## Crystals of the Cu3Au type: density, lattice parameter a and Fermi velocity

This page collects calculated values of density, lattice parameter a and Fermi velocity for 6 crystals of the Cu3Au type. All calculations were carried out in SIESTA with RPBE.

```
crystal,density (g/cm³),a (Å),mean Fermi velocity (×10⁵ m/s)
NbCo3,9.1,3.666,2.41
NbNi3,8.7,3.713,1.53
NbRh3,11.1,3.916,4.91
NbRu3,11.0,3.916,4.68
NbIr3,18.3,3.934,5.88
PdPt3,18.2,3.981,2.97
```

- In general, the lattice parameter a rises with the density, though not in every case.
- The trend does not hold for NbCo3 and NbNi3. Although the density of NbCo3 is higher (9.1 g/cm³ compared with 8.7 g/cm³), its lattice parameter a of 3.666 Å is smaller than the 3.713 Å of NbNi3.
- The series NbCo3 9.1 g/cm³, NbRh3 11.1 g/cm³, NbIr3 18.3 g/cm³ shows the density increasing steadily as one element moves down its group.
- The highest density in the table belongs to NbIr3 (18.3 g/cm³), and the lowest to NbNi3 (8.7 g/cm³).